Listed below are 10 crystals that contain germanium together with their elastic constant C13 and longitudinal speed of sound. These quantities were computed at the SevenNet-0 level, and SevenNet 0.13.0 was used for all calculations.

| crystal | structure | C13 (GPa) | longitudinal speed of sound (km/s) |
|---|---|---|---|
| Ge9Pb | R3m | 35.1 | 3.1 |
| GeSn | wurtzite | 32.9 | 3.3 |
| Zn2GeSnAs4 | I-4 | 44.9 | 3.7 |
| LaNbGe3 | P6_3/mmc | 61.9 | 4.3 |
| WGe2 | I4/mmm | 127.2 | 4.4 |
| ScZn2Ge | P4/mmm | 72.7 | 4.4 |
| Co8Si3Ge5 | R3 | 122.3 | 5.5 |
| ZrCo6Si3Ge3 | P-6m2 | 146.9 | 6.2 |
| Si9Ge | I-4 | 63.8 | 7.6 |
| GeO2 | P4_2/mnm | 148.7 | 7.7 |

The lowest longitudinal speed of sound is obtained for Ge9Pb, with 3.1 km/s, and the highest for GeO2, with 7.7 km/s. In most cases, the elastic constant C13 is higher where the longitudinal speed of sound is higher.

Contrary to this tendency, Si9Ge has a higher longitudinal speed of sound than WGe2 (7.6 km/s against 4.4 km/s), while its elastic constant C13 is lower (63.8 GPa against 127.2 GPa). The longitudinal speed of sound of Si9Ge and GeO2 is almost the same (7.6 km/s and 7.7 km/s), but their elastic constant C13 differs clearly (63.8 GPa and 148.7 GPa).